Fermi velocities for crystals that contain tantalum

The data cover 16 crystals that contain tantalum. Their Fermi velocities were computed in ABINIT 10.8.3 at the PBEsol level. Before these calculations, all structures were relaxed with PBE. The mean atomic mass was taken from the formula, not from the calculations.

| crystal | structure | mean atomic mass (u) | mean Fermi velocity (×10⁵ m/s) |
|---|---|---|---|
| TaGe | zinc blende | 127 | 3.8 |
| TaVP2 | Imm2 | 73 | 2.6 |
| TaCoRhIr | Pmmm | 134 | 4.0 |
| TaAl3 | Cu3Au type | 65 | 5.6 |
| TaVC2 | P-6m2 | 64 | 4.5 |
| TaRu | P4/mmm | 141 | 4.8 |
| TaNbC2 | P4/mmm | 74 | 8.5 |
| TaCo3 | Cu3Au type | 89 | 2.5 |
| TaCoIrRu | Pmmm | 133 | 3.8 |
| TaAlCo2 | P4/mmm | 81 | 3.6 |
| TaRh3 | Cu3Au type | 122 | 5.1 |
| TaGe | NiAs type | 127 | 5.1 |
| TaC | P6_3/mmc | 96 | 6.1 |
| TaMo | Cmmm | 138 | 6.5 |
| TiTaRu2 | Heusler | 108 | 3.3 |
| TaRu3 | Cu3Au type | 121 | 4.6 |

TaNbC2 has the highest Fermi velocity, with 8.5 ×10⁵ m/s. TaCo3 has the lowest, with 2.5 ×10⁵ m/s. Knowing the mean atomic mass of a crystal here gives no clear hint about its Fermi velocity.